# Films that contain indium: computed electron affinity, surface energy and mean nearest-neighbour distance

PBE+D3(BJ) calculations with SIESTA 5.4.2 were performed for 6 films that contain indium, and the resulting electron affinity, surface energy and mean nearest-neighbour distance are given in the table.

| crystal | crystal structure | film | electron affinity (eV) | surface energy (J/m²) | mean nearest-neighbour distance (Å) |
|---|---|---|---|---|---|
| GaInO3(0001) | R-3 | 9.4 Å | 4.799 | 1.4 | 2.01 |
| In2CuPS2(100) | I-4m2 | 8.0 Å | 4.398 | 0.7 | 2.42 |
| InP(110) | zinc blende | 10.4 Å | 3.870 | 0.8 | 2.56 |
| In2AsP(11-20) | R3m | 8.6 Å | 3.797 | 0.7 | 2.59 |
| GaInSb2(11-20) | P3m1 | 6.7 Å | 4.141 | 0.5 | 2.73 |
| AlInBiSb(11-20) | R3m | 9.2 Å | 3.623 | 0.6 | 2.75 |

As a general tendency, crystals whose electron affinity is larger have a smaller mean nearest-neighbour distance. One counterexample is found in GaInSb2(11-20), whose electron affinity is larger than that of InP(110) (4.141 eV against 3.870 eV) while its mean nearest-neighbour distance is larger (2.73 Å against 2.56 Å).